For this screening we calculated the distance to the site's neighbours, density of states near the Fermi level and substitution energy of 8 fluorine-doped crystals using PBEsol as implemented in the unnamed code, and the results are collected in the table.

```
crystal,crystal structure,defect,mean distance to neighbours (Å),DOS within 0.4 eV of the Fermi level (states/eV per atom),substitution energy (eV)
Zr3NbN4,Cmmm,"F-doped, cell of 32 atoms",2.4276,0.4,0.44
Ti2N,I4_1/amd,"F-doped, cell of 30 atoms",2.1368,0.5,1.28
Nb4O5,P4_2/nmc,"F-doped, cell of 36 atoms",2.2828,0.3,0.13
Ti3CN2,C2/m,"F-doped, cell of 36 atoms",2.2982,0.3,-0.57
Hf2Ti4C3N3,Cm,"F-doped, cell of 24 atoms",2.3082,0.4,-2.25
Ti8C5,R-3m,"F-doped, cell of 26 atoms",2.2410,0.5,-2.25
Ti6CN5,C2/m,"F-doped, cell of 24 atoms",2.2724,0.4,-0.04
RuO2,P4_2/mnm,"F-doped, cell of 24 atoms",2.0806,0.6,-0.34
```

Sorting the table by distance to the site's neighbours shows that the density of states near the Fermi level mostly goes the other way, so a larger distance to the site's neighbours tends to go with a lower density of states near the Fermi level. An exception to this trend shows up with F-doped Zr3NbN4 and F-doped Nb4O5. Although F-doped Zr3NbN4 has the larger distance to the site's neighbours of the two (2.4276 Å against 2.2828 Å), its density of states near the Fermi level is higher, at 0.4 states/eV per atom against 0.3 states/eV per atom. F-doped Zr3NbN4 stands out with the largest distance to the site's neighbours in the table (2.4276 Å), and F-doped RuO2 has the smallest distance to the site's neighbours (2.0806 Å).